## Bulk moduli for crystals that contain aluminium

For 10 crystals that contain aluminium we ran PBE+D4 calculations in the unnamed code. The table shows the resulting bulk moduli. The mean atomic mass column is not computed by the method. It is fixed by the formula of each crystal.

| crystal | structure | mean atomic mass (u) | bulk modulus (GPa) |
|---|---|---|---|
| TiAl3 | I4/mmm | 32.2 | 113 |
| Al2Cu | I4/mcm | 39.2 | 111 |
| LaAlO3 | cubic perovskite | 42.8 | 200 |
| PtAl2 | fluorite | 83.0 | 140 |
| ZnAl2O4 | spinel | 26.2 | 197 |
| AuAl2 | fluorite | 83.6 | 115 |
| FeAl | CsCl type | 41.4 | 193 |
| AlCl3 | C2/m | 33.3 | 16 |
| RuAl | CsCl type | 64.0 | 217 |
| CoAl | CsCl type | 43.0 | 194 |

RuAl comes out on top in bulk modulus, at 217 GPa, while AlCl3 sits at the bottom with 16 GPa. We do not see any clear link between bulk modulus and mean atomic mass for these crystals.